Table of density and mean nearest-neighbour distance for crystals of three elements

Using GPAW at the r2SCAN level, the density and mean nearest-neighbour distance were obtained for 7 crystals of three elements. They are listed below.

```
crystal    structure  density (g/cm³)  mean nearest-neighbour distance (Å)
MgGa2O4       spinel             5.16                                 1.98
MgCuO2        P4/mmm             5.36                                 2.09
Mg2CdN2        P-3m1             4.97                                 2.18
V10Si3Pb3      P-62m             8.08                                 2.46
In2TeO2       I4/mmm             7.33                                 2.42
ScNbO4         P-4m2             5.30                                 2.00
BaCu2O2       I4/mmm             7.17                                 2.34
```

The density ranges from 4.97 g/cm³ for Mg2CdN2 to 8.08 g/cm³ for V10Si3Pb3. On the whole, the density is higher where the mean nearest-neighbour distance is larger. Mg2CdN2 and ScNbO4 go against this: Mg2CdN2 has the larger mean nearest-neighbour distance (2.18 Å against 2.00 Å), yet its density is lower (4.97 g/cm³ against 5.30 g/cm³). Splitting the table, the 3 crystals that contain magnesium average 5.16 g/cm³ in density, while the others average 6.97 g/cm³.